**Calculated transverse speed of sound, elastic constant C13 and elastic constant C11 of crystals of four elements**

This table contains 10 crystals of four elements and their transverse speed of sound, elastic constant C13 and elastic constant C11, each calculated with PET-OMat-S in UPET 0.3.1.

| crystal | structure | transverse speed of sound (km/s) | C13 (GPa) | C11 (GPa) |
|---|---|---|---|---|
| Y4MgScOs2 | R-3m | 1.50 | 64.1 | 103 |
| CuPtSeO | R3m | 1.91 | 101.6 | 125 |
| ZnCdHgS3 | P3m1 | 1.94 | 37.5 | 84 |
| Ba2Cu3As2O2 | I4/mmm | 2.44 | 45.6 | 126 |
| Hf2NiPtSn2 | R3m | 2.47 | 83.1 | 222 |
| TiGaNiRu | P4mm | 3.04 | 116.2 | 270 |
| WMoSi2C4 | P3m1 | 3.23 | 145.7 | 335 |
| Al3CoNiCu | P3m1 | 3.23 | 75.6 | 271 |
| ZrHfRuN3 | P3m1 | 3.59 | 193.7 | 464 |
| Al4NiRhRu2 | R-3m | 3.83 | 109.1 | 336 |

The highest elastic constant C11 in the table belongs to ZrHfRuN3, at 464 GPa. The lowest elastic constant C11 belongs to ZnCdHgS3, at 84 GPa. Crystals with a higher transverse speed of sound tend to have a higher elastic constant C11. The tendency does not hold for ZnCdHgS3 and Y4MgScOs2. The transverse speed of sound of ZnCdHgS3 is higher, 1.94 km/s against 1.50 km/s, but its elastic constant C11, 84 GPa, is lower than that of Y4MgScOs2, 103 GPa. Crystals that contain ruthenium, 3 in number, average an elastic constant C11 of 357 GPa. The rest average 181 GPa.

It is not clear from such calculations that all of these crystals can be made, and some of them are purely hypothetical.